### Calculated density of states near the Fermi level, change in volume per atom and distance to the site's neighbours of point defects in crystals that contain carbon

The table below lists 10 point defects in crystals that contain carbon with their density of states near the Fermi level, change in volume per atom and distance to the site's neighbours, all calculated with PBEsol in GPAW.

```json
[
  {"crystal": "Si2GeSnC2", "crystal structure": "Cm", "defect": "12.5% B", "DOS within 0.4 eV of the Fermi level (states/eV per atom)": 0.144, "change in volume (%)": 0.88, "mean distance to neighbours (Å)": 2.064},
  {"crystal": "TaSiSnC", "crystal structure": "Pmm2", "defect": "25% Al", "DOS within 0.4 eV of the Fermi level (states/eV per atom)": 0.409, "change in volume (%)": 2.19, "mean distance to neighbours (Å)": 2.967},
  {"crystal": "HfNbAlC", "crystal structure": "P-3m1", "defect": "Sc-doped, cell of 32 atoms", "DOS within 0.4 eV of the Fermi level (states/eV per atom)": 0.360, "change in volume (%)": 0.21, "mean distance to neighbours (Å)": 2.247},
  {"crystal": "HfTaNbC3", "crystal structure": "P3m1", "defect": "V-doped, cell of 24 atoms", "DOS within 0.4 eV of the Fermi level (states/eV per atom)": 0.319, "change in volume (%)": -1.31, "mean distance to neighbours (Å)": 2.191},
  {"crystal": "Si2GeC", "crystal structure": "Pmn2_1", "defect": "6.25% Al", "DOS within 0.4 eV of the Fermi level (states/eV per atom)": 0.113, "change in volume (%)": 0.73, "mean distance to neighbours (Å)": 2.061},
  {"crystal": "TiNbAlC", "crystal structure": "P-3m1", "defect": "W-doped, cell of 32 atoms", "DOS within 0.4 eV of the Fermi level (states/eV per atom)": 0.358, "change in volume (%)": -0.69, "mean distance to neighbours (Å)": 2.091},
  {"crystal": "NbSi3C4", "crystal structure": "P3m1", "defect": "25% N", "DOS within 0.4 eV of the Fermi level (states/eV per atom)": 0.218, "change in volume (%)": 3.53, "mean distance to neighbours (Å)": 2.124},
  {"crystal": "WSiC2", "crystal structure": "P3m1", "defect": "25% In", "DOS within 0.4 eV of the Fermi level (states/eV per atom)": 0.285, "change in volume (%)": 3.66, "mean distance to neighbours (Å)": 2.184},
  {"crystal": "Si7C", "crystal structure": "P-43m", "defect": "N-doped, cell of 32 atoms", "DOS within 0.4 eV of the Fermi level (states/eV per atom)": 0.142, "change in volume (%)": -1.88, "mean distance to neighbours (Å)": 1.783},
  {"crystal": "NbWC", "crystal structure": "P4/nmm", "defect": "Zr-doped, cell of 24 atoms", "DOS within 0.4 eV of the Fermi level (states/eV per atom)": 0.450, "change in volume (%)": 1.06, "mean distance to neighbours (Å)": 2.279}
]
```

- There is a tendency for the density of states near the Fermi level to be higher where the distance to the site's neighbours is larger.
- WSiC2 with 25% In has a larger distance to the site's neighbours than W-doped TiNbAlC (2.184 Å vs. 2.091 Å), yet the density of states near the Fermi level of WSiC2 with 25% In is lower: 0.285 states/eV per atom vs. 0.358 states/eV per atom.
- Of all entries, Zr-doped NbWC has the highest density of states near the Fermi level (0.450 states/eV per atom), while the density of states near the Fermi level of Si2GeC with 6.25% Al is lowest (0.113 states/eV per atom).